The surface energy, band gap and electron affinity of 9 films that contain phosphorus were computed with r2SCAN+D3(BJ). The unnamed code was used for all runs, and the table shows the results.

```
crystal            crystal structure    film  surface energy (J/m²)  band gap (eV)  electron affinity (eV)
Ca2PN3(001)                     Cmce  11.2 Å                   1.53           2.97                     1.3
BeSnP2(110)                    I-42d   7.6 Å                   1.16           0.91                     4.6
Al2GaAsP2(010)                  Imm2   5.9 Å                   1.14           0.65                     5.0
AlGa4P5(100)                    Imm2   3.9 Å                   0.88           2.25                     3.7
Al2SbP(11-20)                    R3m   6.2 Å                   0.87           0.34                     5.0
GaInAsP(11-20)                   R3m  12.4 Å                   0.84           1.38                     3.9
ZnP2(100)                     Pna2_1  18.4 Å                   0.80           1.62                     3.6
GaInP2(11-20)                   P3m1   4.0 Å                   0.68           2.15                     3.7
In6SbAs2P3(10-10)               P31m  13.0 Å                   0.65           1.21                     3.9
```

At the top of the range in band gap is Ca2PN3(001), with 2.97 eV. At the bottom is Al2SbP(11-20), with 0.34 eV. Crystals with a larger band gap mostly have a smaller electron affinity. An exception to the trend: AlGa4P5(100) has a larger band gap than ZnP2(100) (2.25 eV against 1.62 eV), but a larger electron affinity (3.7 eV against 3.6 eV).